# Point defects in crystals that contain oxygen and their maximum atomic spin moment and maximum gap near the Fermi level

We calculated maximum atomic spin moment and maximum gap near the Fermi level for 12 point defects in crystals that contain oxygen with revPBE, using SIESTA, and put the results in the table below. For the structures, we started from ones relaxed with PBE.

\begin{tabular}{lrrrr}
\hline
crystal & crystal structure & defect & max. spin moment of an atom (μB) & max. gap near the Fermi level (eV) \\
\hline
MgZn3O4 & Cm & Mn-doped, cell of 32 atoms & 4.5 & 0.5 \\
BiFeO3 & R3c & Mn-doped, cell of 30 atoms & 3.8 & 0.6 \\
Ba2TiO4 & I4/mmm & H interstitial, cell of 36 atoms & 0.4 & 0.9 \\
MgZnO2 & P-4m2 & Fe-doped, cell of 32 atoms & 3.6 & 1.3 \\
GaInO3 & R-3 & In vacancy, cell of 39 atoms & 0.5 & 1.5 \\
Li2TaNbO6 & R3 & Nb vacancy, cell of 39 atoms & 0.9 & 2.0 \\
BaTiO3 & P4mm & Ti vacancy, cell of 29 atoms & 0.5 & 2.4 \\
Sc2AlGaO6 & R3 & Sn-doped, cell of 40 atoms & 0.3 & 3.0 \\
ZrO2 & I4\_1/amd & Zr vacancy, cell of 29 atoms & 0.6 & 3.2 \\
HfGeO4 & I4\_1/a & Nb-doped, cell of 24 atoms & 0.7 & 3.2 \\
GeSnP4O14 & P1 & 12.5\% Si & 0.2 & 3.8 \\
Al2O3 & C2/m & F interstitial, cell of 31 atoms & 0.2 & 4.4 \\
\hline
\end{tabular}

Maximum atomic spin moment and maximum gap near the Fermi level mostly pull in opposite directions in this table. Nb-doped HfGeO4 and the H interstitial in Ba2TiO4 don't follow the trend. The maximum atomic spin moment of Nb-doped HfGeO4 is 0.7 μB, that of the H interstitial in Ba2TiO4 0.4 μB, yet Nb-doped HfGeO4 has the larger maximum gap near the Fermi level: 3.2 eV against 0.9 eV.